### Crystals that contain indium: minimum optical phonon frequency, density and Poisson's ratio

This table covers 14 crystals that contain indium. For each crystal it gives the minimum optical phonon frequency, density and Poisson's ratio. The values come from calculations with PET-OMAD-S, run in UPET.

```
crystal             min. optical phonon at Γ (cm⁻¹)  density (g/cm³)  Poisson's ratio
Sc3GaInN5 (Imm2)                               53.3            5.813             0.27
Lu3InP (Pm-3m)                                 40.4            8.601             0.28
AlInB4Sb6 (Cm)                                 39.7            5.784             0.28
Al3InAs4 (R3m)                                 39.7            4.257             0.29
Al2GaIn3Sb6 (P3m1)                             25.1            5.234             0.29
In8AsP7 (Fmm2)                                 58.1            4.879             0.29
In3SbAs2 (Cm)                                  30.6            5.626             0.30
LiInTe2 (I-42d)                                43.4            4.831             0.31
Li2InAg (Heusler)                              84.8            6.009             0.31
LiIn2Ru (Heusler)                             145.6            8.442             0.32
LiInS2 (I-42d)                                 82.3            3.445             0.32
ScInAg2 (Heusler)                              98.5            8.383             0.35
ScInAu2 (Heusler)                              72.6           12.327             0.38
InCuO2 (R-3m)                                 117.8            6.396             0.39
```

No crystal in the table has a Poisson's ratio above that of InCuO2, which is 0.39. None has a Poisson's ratio below that of Sc3GaInN5, which is 0.27. In most cases, the crystal with the higher Poisson's ratio also has the higher minimum optical phonon frequency.

In3SbAs2 and Sc3GaInN5 go against this tendency. The Poisson's ratio of In3SbAs2 is higher, at 0.30 against 0.27. Yet its minimum optical phonon frequency is lower, at 30.6 cm⁻¹ against 53.3 cm⁻¹. 3 crystals in the table contain aluminium. Their mean Poisson's ratio is 0.29. The mean for the other crystals is 0.32.

The calculations do not settle whether all of these crystals can be made. Some of them are purely hypothetical.